For 8 crystals of space group Immm, the minimum direct gaps were calculated with mBJ in VASP. The values are given below. The crystal structures had been relaxed beforehand with PBE. The mean atomic mass requires no calculation beyond the formula.

| crystal | minimum direct gap (eV) | mean atomic mass (u) |
|---|---|---|
| Mg2ZnO3 | 5.2 | 27.0 |
| YAl2N3 | 2.8 | 30.8 |
| Sc2AlN3 | 2.5 | 26.5 |
| InPS3 | 2.2 | 48.4 |
| YGa2N3 | 2.0 | 45.1 |
| La3Ti2N3O4 | 1.9 | 51.5 |
| Lu2Sc3N5 | 1.6 | 55.5 |
| YIn2N3 | 1.5 | 60.1 |

A higher mean atomic mass tends to go with a smaller minimum direct gap, though not in every case. Mg2ZnO3 and Sc2AlN3 run against this. Mg2ZnO3 has the higher mean atomic mass (27.0 u against 26.5 u), but its minimum direct gap, 5.2 eV, is larger than the 2.5 eV of Sc2AlN3.

For Mg2ZnO3 and Sc2AlN3, the mean atomic masses nearly coincide at 27.0 u and 26.5 u, whereas the minimum direct gap is 5.2 eV for Mg2ZnO3 and 2.5 eV for Sc2AlN3. Minimum direct gap: maximum for Mg2ZnO3 (5.2 eV), minimum for YIn2N3 (1.5 eV).